## Comparison of minimum direct gap, volume per atom and density across crystals that contain phosphorus

For 18 crystals that contain phosphorus, the minimum direct gap, volume per atom and density were calculated with PBE in CP2K 2026.2. The results follow. The column of mean atomic mass derives from composition alone.

| crystal | structure | minimum direct gap (eV) | mean atomic mass (u) | volume per atom (Å³) | density (g/cm³) |
|---|---|---|---|---|---|
| SrLi4P2 | R-3m | 1.9 | 25.33 | 17.98 | 2.339 |
| Al7As3P4 | R3m | 2.2 | 38.40 | 22.03 | 2.894 |
| BaCa2P2 | Cmc2_1 | 1.0 | 55.89 | 29.49 | 3.147 |
| B2PN | Pmc2_1 | 1.1 | 16.65 | 8.73 | 3.167 |
| Al2InP3 | Imm2 | 1.7 | 43.62 | 22.58 | 3.207 |
| NaPSeS | R3m | 1.2 | 41.25 | 20.45 | 3.350 |
| AlGa3P4 | P-43m | 1.7 | 45.01 | 20.95 | 3.567 |
| Al3Sb2P | P3m1 | 0.2 | 59.24 | 26.97 | 3.648 |
| NaSrIn3P4 | P-43m | 0.2 | 64.33 | 28.46 | 3.753 |
| Al3GaSb2P2 | P-4m2 | 0.8 | 57.02 | 25.19 | 3.759 |
| Rb6SbPTe8 | Amm2 | 0.3 | 105.40 | 44.80 | 3.906 |
| AlGaIn2P4 | Cm | 1.0 | 56.28 | 23.65 | 3.952 |
| AlGaIn2P4 | Fmm2 | 1.2 | 56.28 | 23.60 | 3.960 |
| AlIn3P4 | R3m | 0.8 | 61.92 | 25.16 | 4.086 |
| GaInP2 | R3m | 0.5 | 61.62 | 23.85 | 4.290 |
| Ga2InAsP2 | Imm2 | 0.4 | 65.19 | 23.75 | 4.558 |
| Ga4As3P | P3m1 | 0.3 | 66.83 | 23.22 | 4.780 |
| RuP2 | Pnnm | 1.0 | 54.34 | 14.81 | 6.093 |

The minimum direct gap and the mean atomic mass broadly move in opposite directions across the table. The trend does not hold for Al2InP3 against B2PN. Although Al2InP3 has a larger minimum direct gap, 1.7 eV compared with 1.1 eV, its mean atomic mass of 43.62 u is higher than the 16.65 u of B2PN. Averaged over the 3 crystals that contain antimony, the minimum direct gap is 0.4 eV. The remaining crystals average 1.1 eV.